Crystals that contain oxygen: computed minimum direct gaps

For 7 crystals that contain oxygen, the minimum direct gaps given here come from LDA calculations run in GPAW. Structures used here come from an earlier relaxation with r2SCAN. Mean atomic masses are taken from the formulas, not from the calculations.

| crystal | minimum direct gap (eV) | mean atomic mass (u) |
|---|---|---|
| Zr2TiO6 (I4/mmm) | 1.44 | 36 |
| Ga4CO4 (Cmc2_1) | 2.77 | 39 |
| Sr2ScNbO6 (Fm-3m) | 2.71 | 41 |
| HfGeO4 (P312) | 4.35 | 53 |
| Ta2O5 (I4/mmm) | 1.54 | 63 |
| Hf3SnO8 (P2) | 3.61 | 65 |
| Bi2SeO2 (I4/mmm) | 1.31 | 106 |

The mean atomic mass and the minimum direct gap show no clear relation in this table. The minimum direct gap of HfGeO4, 4.35 eV, is the largest minimum direct gap listed, while that of Bi2SeO2, 1.31 eV, is the smallest minimum direct gap.